## Formation energy and longitudinal speed of sound of crystals of space group C2/m

For each of 12 crystals of space group C2/m, we calculated the formation energy and longitudinal speed of sound with MACE-MPA-0, using MACE.

```
crystal	formation energy (eV/atom)	longitudinal speed of sound (km/s)
ZnAg2SnO4	-1.1581	4.727
Mg6ZnGeSe8	-0.9991	5.023
LiCu7O4	-0.6677	4.646
Mg2Zn2SiGeS8	-0.6541	5.645
InCu7O4	-0.5096	3.574
CsLaNi4As4	-0.4884	3.778
MnPb2S3	-0.4832	3.540
CoRuSi4	-0.4238	6.489
VW2Si6	-0.3961	7.714
NiCu2Pt	-0.0908	4.625
FeCoPt	-0.0770	4.814
Co3Pt2	-0.0702	5.069
```

We see no consistent pattern linking formation energy to longitudinal speed of sound among these crystals. ZnAg2SnO4 and Co3Pt2 mark the lower and upper limits of the formation energy, with -1.1581 eV/atom and -0.0702 eV/atom respectively. For the other crystals the mean formation energy is -0.3563 eV/atom, whereas the 3 crystals that contain zinc average -0.9371 eV/atom.